Minimum direct gap and mean nearest-neighbour distance of single layers that contain sulfur

Listed here are 6 single layers that contain sulfur together with their minimum direct gap and mean nearest-neighbour distance, each obtained from a PBEsol+D3 calculation in GPAW.

| crystal | minimum direct gap (eV) | mean nearest-neighbour distance (Å) |
|---|---|---|
| SnSeS | 1.375 | 2.619 |
| GaInSeS | 1.392 | 2.489 |
| SnS2 | 1.816 | 2.563 |
| InS | 2.024 | 2.508 |
| GaInS2 | 2.259 | 2.425 |
| Al2SeS | 2.627 | 2.376 |

- The largest mean nearest-neighbour distance in the set belongs to SnSeS (2.619 Å), and the smallest belongs to Al2SeS (2.376 Å).
- There is a broad tendency for the mean nearest-neighbour distance to move opposite to the minimum direct gap, so that a larger minimum direct gap mostly comes with a smaller mean nearest-neighbour distance.
- Not every pair follows it, however. For SnS2 the minimum direct gap is 1.816 eV and for GaInSeS it is 1.392 eV, so SnS2 has the larger minimum direct gap, but its mean nearest-neighbour distance of 2.563 Å is larger than the 2.489 Å found for GaInSeS.